**Calculated values of minimum direct gaps across crystals that contain oxygen**

For 13 crystals that contain oxygen, the minimum direct gaps were calculated with LAK using VASP 6.6.1, and the results are collected in the table below. Structural relaxation was carried out separately, using PBEsol, before the properties were calculated. The mean atomic mass column is taken from the formula rather than from the calculations.

| crystal | structure | minimum direct gap (eV) | mean atomic mass (u) |
|---|---|---|---|
| AuSbO2 | R-3m | 2.0 | 88 |
| WBi2O6 | Aea2 | 2.3 | 78 |
| Ba2SrTi3O9 | P4mm | 2.8 | 43 |
| Rb2IBrO6 | Cm | 3.2 | 47 |
| NaNbO3 | Amm2 | 3.5 | 33 |
| Ba2ZrHfO6 | Fm-3m | 4.1 | 64 |
| Mg4ZrHfO8 | C2/m | 4.8 | 35 |
| Y2ScInO6 | R3 | 4.9 | 43 |
| ZrO2 | P4_2/nmc | 4.9 | 41 |
| Y2ZrHfO7 | Cm | 4.9 | 51 |
| MgO | rock salt | 5.9 | 20 |
| Al2O3 | Pbcn | 6.8 | 20 |
| Al2O3 | R-3c | 7.3 | 20 |

Sorting the table by minimum direct gap shows the mean atomic mass generally decreasing, with some exceptions. Compare Y2ZrHfO7 with NaNbO3: the former has the larger minimum direct gap, at 4.9 eV against 3.5 eV, but its mean atomic mass of 51 u is higher than the 33 u of NaNbO3.